Calculated formation energy and mean nearest-neighbour distance of crystals that contain cobalt

Calculations with r2SCAN in VASP have given us the formation energy and mean nearest-neighbour distance of 14 crystals that contain cobalt, which are set out in the table below.

| crystal | structure | formation energy (eV/atom) | mean nearest-neighbour distance (Å) |
|---|---|---|---|
| Co2Ni3Si10 | I4/mmm | −0.4217 | 2.30 |
| Co3PtSi2Sn2 | Pm | −0.1138 | 2.33 |
| Co2NiPdSi4 | P1 | −0.3709 | 2.34 |
| FeCo | CsCl type | −0.2285 | 2.46 |
| Co2NiRuSi8 | Cm | −0.3786 | 2.31 |
| Nb3Co2Cu | P4/mmm | 0.0684 | 2.66 |
| CoPtSi | half-Heusler | −0.5076 | 2.37 |
| CoCu3Pd4O8 | R-3m | −0.7273 | 1.94 |
| Al3CoNiCu | Cmcm | −0.3080 | 2.43 |
| Na3TiCo2O6 | C2/m | −2.0510 | 2.08 |
| CoB | Cmcm | −0.2910 | 1.94 |
| CoNi3Si2Ge2 | Pmm2 | −0.2348 | 2.33 |
| Ta2Co | I4/mcm | −0.1842 | 2.56 |
| CoPtO2 | R-3m | −1.0950 | 1.92 |

The formation energy ranges from −2.0510 eV/atom for Na3TiCo2O6 up to 0.0684 eV/atom for Nb3Co2Cu. The table suggests that a larger mean nearest-neighbour distance goes, more often than not, with a higher formation energy. This tendency does not hold everywhere. CoPtSi has a larger mean nearest-neighbour distance than CoB (2.37 Å against 1.94 Å), yet its formation energy of −0.5076 eV/atom is lower than the −0.2910 eV/atom of CoB.